For 10 crystals that contain cobalt, the table gives formation energy and maximum atomic spin moment. The values come from PBE calculations that I run in VASP. No calculation goes into the mean atomic mass. The formula fixes it. These calculations do not show whether all of these crystals can be made, and some of them exist only on paper.

```
crystal      structure  formation energy (eV/atom)  mean atomic mass (u)  max. spin moment of an atom (μB)
Na2FeCoF6         C2/m                       -2.20                 27.47                              3.78
Fe4CoNi           Amm2                        0.00                 56.83                              2.72
Co3PO4F3            R3                       -1.46                 29.89                              2.65
Mg4Co3PdRh6   P6_3/mmc                        0.02                 71.28                              1.69
YCo4Si           P-6m2                       -0.36                 58.79                              1.49
Zn3Co20C6        Fm-3m                        0.09                 49.89                              1.24
Na2CoPb2      I4_1/amd                        0.14                103.86                              0.85
Co2NiIrAs2       P-62m                       -0.04                 86.44                              0.52
Lu2Al5Co3         Ibam                       -0.49                 66.16                              0.00
CaLa2Co2          C2/c                        0.00                 87.15                              0.00
```

As a rule, though not a strict one, a crystal with a larger maximum atomic spin moment has a lower mean atomic mass. Compare Na2CoPb2 with Lu2Al5Co3. The maximum atomic spin moment is 0.85 μB for Na2CoPb2 and 0.00 μB for Lu2Al5Co3. The mean atomic mass is 103.86 u and 66.16 u. So Na2CoPb2 has the larger maximum atomic spin moment and yet the higher mean atomic mass.